## Calculated values of distance to the site's neighbours and change in volume per atom, cadmium-doped crystals

Below are the distance to the site's neighbours and change in volume per atom of 7 cadmium-doped crystals. All values come from PBEsol calculations run in GPAW.

| crystal | crystal structure | defect | mean distance to neighbours (Å) | change in volume (%) |
|---|---|---|---|---|
| ZnS | wurtzite | Cd-doped, cell of 36 atoms | 2.481 | 1.405 |
| Al5GaAs6 | P3m1 | Cd-doped, cell of 48 atoms | 2.578 | 0.631 |
| AlGa2As3 | P6_3mc | Cd-doped, cell of 36 atoms | 2.581 | 0.831 |
| AlGa3SbAs3 | Pm | Cd-doped, cell of 32 atoms | 2.624 | 0.593 |
| Ga2HgSe4 | I-4 | Cd-doped, cell of 35 atoms | 2.629 | -0.089 |
| AlInSbAs | P3m1 | Cd-doped, cell of 36 atoms | 2.641 | -0.786 |
| LaPtSb | half-Heusler | Cd-doped, cell of 24 atoms | 3.013 | 0.291 |

The change in volume per atom ranges from -0.786 % for Cd-doped AlInSbAs to 1.405 % for Cd-doped ZnS. In general, a larger distance to the site's neighbours goes with a smaller change in volume per atom in this table. Compare Cd-doped AlGa2As3 and Cd-doped Al5GaAs6: the distance to the site's neighbours is 2.581 Å for Cd-doped AlGa2As3 and 2.578 Å for Cd-doped Al5GaAs6, so Cd-doped AlGa2As3 has the larger distance to the site's neighbours. Its change in volume per atom is nevertheless larger, at 0.831 % against 0.631 %. Cd-doped AlGa3SbAs3 and Cd-doped AlInSbAs have nearly the same distance to the site's neighbours (2.624 Å and 2.641 Å) but clearly different change in volume per atom (0.593 % and -0.786 %).